# Films with (010) faces that contain nitrogen and their band gap and ionisation energy

The table lists the band gap and ionisation energy of 16 films with (010) faces that contain nitrogen. We calculate all values with LDA in CP2K 2026.2. The calculations use crystal structures that we relax beforehand with PBEsol.

```
crystal,crystal structure,film,band gap (eV),ionisation energy (eV)
B2AsN(010),C2/m,6.6 Å,0.4,5.166
Sc3AlN4(010),C2/m,7.7 Å,0.5,3.759
Y2Sc2InN5(010),Immm,7.0 Å,0.6,4.054
GaInN2(010),Cm,10.1 Å,0.8,5.877
Al2In2AsN3(010),Cm,7.0 Å,0.9,5.390
ScGa2InN4(010),–,"12 Å, Sc at the surface",1.0,3.783
Al3InN4(010),Cm,4.8 Å,1.1,5.514
Sc2InN3(010),Immm,4.5 Å,1.4,4.522
Ga3AlN4(010),Cm,4.7 Å,1.4,5.850
ZnGeN2(010),P2_1/c,12.7 Å,1.6,6.178
Ti2N2O(010),Cmc2_1,12.0 Å,2.0,4.839
AlBN2(010),Pmc2_1,10.0 Å,2.1,5.449
B4PN3(010),Cm,5.4 Å,2.5,5.933
MgSiN2(010),Pna2_1,6.5 Å,2.7,5.831
GaPN2O(010),Cm,17.6 Å,2.8,7.521
Si2N2O(010),Cmc2_1,11.0 Å,3.4,7.021
```

Crystals with a larger band gap tend to have a higher ionisation energy as well. Compared with GaInN2(010), Ti2N2O(010) goes against the trend. It has a larger band gap, 2.0 eV instead of 0.8 eV, and still its ionisation energy of 4.839 eV is lower than the 5.877 eV of GaInN2(010).

Taking the 4 crystals that contain scandium as one group, we obtain a mean ionisation energy of 4.030 eV. The other crystals give 5.881 eV. GaPN2O(010) has the highest ionisation energy in the table (7.521 eV), and Sc3AlN4(010) has the lowest ionisation energy (3.759 eV).